**Calculated maximum gap near the Fermi level, distance to the site's neighbours and change in volume per atom of point defects in crystals that contain oxygen**

Listed below are 13 point defects in crystals that contain oxygen with their maximum gap near the Fermi level, distance to the site's neighbours and change in volume per atom, as computed with PBEsol in the unnamed code.

```
crystal,crystal structure,defect,max. gap near the Fermi level (eV),mean distance to neighbours (Å),change in volume (%)
SiO2,P6_322,"B-doped, cell of 36 atoms",5.28,1.4516,-3.8
ZrSiO4,I4_1/amd,"Lu-doped, cell of 48 atoms",4.64,2.2736,1.0
SrHfO3,I4/mcm,12.5% Ta,3.79,2.0145,-0.6
Li5TaO5,C2/m,"Nb-doped, cell of 66 atoms",3.55,1.9852,-0.1
LaVO4,P2_1/c,"Nb-doped, cell of 24 atoms",3.50,1.8516,1.7
Ta2O5,Cmmm,12.5% Sn,2.39,2.0528,1.2
Mg3ZnO4,Pm-3m,16.7% Bi,1.50,2.3497,14.4
MgZnO2,C2/m,"In-doped, cell of 24 atoms",1.48,2.2124,5.1
Ga4GeO8,C2/m,"Pb-doped, cell of 26 atoms",1.22,2.2510,6.5
LiNbO3,R3c,"Ni-doped, cell of 40 atoms",1.10,2.1020,0.0
Ba2In2O5,Ima2,"Pb-doped, cell of 36 atoms",0.58,2.2748,2.0
Sr3SiO,Pnma,"P-doped, cell of 40 atoms",0.44,2.7796,4.5
LiLa2FeO6,R-3,16.7% S,0.37,2.3535,18.9
```

In general, the change in volume per atom is larger where the distance to the site's neighbours is larger. Ni-doped LiNbO3 and Nb-doped LaVO4 are one exception. Ni-doped LiNbO3 has the larger distance to the site's neighbours of the two, 2.1020 Å compared with 1.8516 Å, while its change in volume per atom, 0.0 %, is smaller than that of Nb-doped LaVO4, 1.7 %. Of the crystals listed, P-doped Sr3SiO has the largest distance to the site's neighbours (2.7796 Å) and B-doped SiO2 the smallest (1.4516 Å).